The table contains 13 crystals that contain boron together with their density, volume per atom and minimum optical phonon frequency, which were calculated with optB88-vdW in CP2K 2026.2. The mean atomic mass in the table was not a result of the calculations but followed directly from the formula of each crystal.

```
crystal   structure  density (g/cm³)  volume per atom (Å³)  mean atomic mass (u)  min. optical phonon at Γ (cm⁻¹)
B2PN           Cmm2             2.12                  13.0                    17                             43.6
B2PN          P-6m2             2.22                  12.4                    17                           -225.2
B2PN            R3m             3.10                   8.9                    17                            307.9
Al2InBP4       P3m1             3.15                  20.0                    38                             59.3
TiB2         P6/mmm             4.49                   8.6                    23                            497.7
GaBN2          P3m1             5.08                   8.9                    27                            267.5
GaBAs2        P-4m2             5.10                  18.8                    58                            122.6
GaBSb2        P-4m2             5.56                  24.2                    81                             57.8
InBSb2          R3m             5.56                  27.5                    92                             38.4
InBN2          P3m1             5.86                  10.9                    38                            119.9
NbB2         P6/mmm             6.74                   9.4                    38                            400.2
RuB2           Pmmn             7.43                   9.1                    41                            124.8
HfB2         P6/mmm            11.15                   9.9                    67                            431.0
```

At the top end, the minimum optical phonon frequency of TiB2 was 497.7 cm⁻¹. At the bottom end was B2PN (P-6m2), with a minimum optical phonon frequency of -225.2 cm⁻¹. Crystals with a larger volume per atom tended to have a lower minimum optical phonon frequency. An exception to this was Al2InBP4: its volume per atom (20.0 Å³) was larger than that of B2PN (P-6m2) (12.4 Å³), but its minimum optical phonon frequency (59.3 cm⁻¹) was higher than that of B2PN (P-6m2) (-225.2 cm⁻¹). Another exception was HfB2 compared with GaBN2. With 9.9 Å³, HfB2 had the larger volume per atom (against 8.9 Å³ for GaBN2), yet we obtained a higher minimum optical phonon frequency for HfB2, 431.0 cm⁻¹ against 267.5 cm⁻¹. Splitting the table into the 4 crystals that contain phosphorus and the rest gave a mean minimum optical phonon frequency of 46.4 cm⁻¹ for the first group and 228.9 cm⁻¹ for the second. Some frequencies in the phonon table were listed as negative. These were imaginary frequencies, and they showed that the structure was not stable in the form we calculated.